**Crystals that contain barium: minimum direct gaps**

Using PBE in GPAW, the minimum direct gaps were calculated for 12 crystals that contain barium, and the results are tabulated below. Structures come from an earlier relaxation with PBEsol. The mean atomic mass is not a calculated result but follows from the formula.

| crystal | minimum direct gap (eV) | mean atomic mass (u) |
|---|---|---|
| BaSnP2O8 (C2/m) | 3.9 | 37.16 |
| BaSiO3 (Amm2) | 3.5 | 42.68 |
| BaCaZr2O6 (Cmmm) | 3.3 | 45.59 |
| BaHfAl2O6 (P2_1/m) | 2.4 | 46.58 |
| BaTi2PbO6 (Imm2) | 2.2 | 53.63 |
| BaLaPbPO6 (F-43m) | 2.9 | 61.04 |
| BaZr2PbO6 (I4mm) | 3.4 | 62.30 |
| BaCaHf2O6 (Fm-3m) | 3.7 | 63.04 |
| BaSrNF (R3m) | 1.6 | 64.49 |
| BaCl2 (Pnma) | 5.0 | 69.41 |
| BaZrHfPbO6 (I-4) | 3.5 | 71.02 |
| BaBiBrO2 (I4mm) | 2.4 | 91.64 |

No clear link between the minimum direct gap and the mean atomic mass appears in these data. BaCl2 has the largest minimum direct gap (5.0 eV), while BaSrNF has the smallest minimum direct gap (1.6 eV).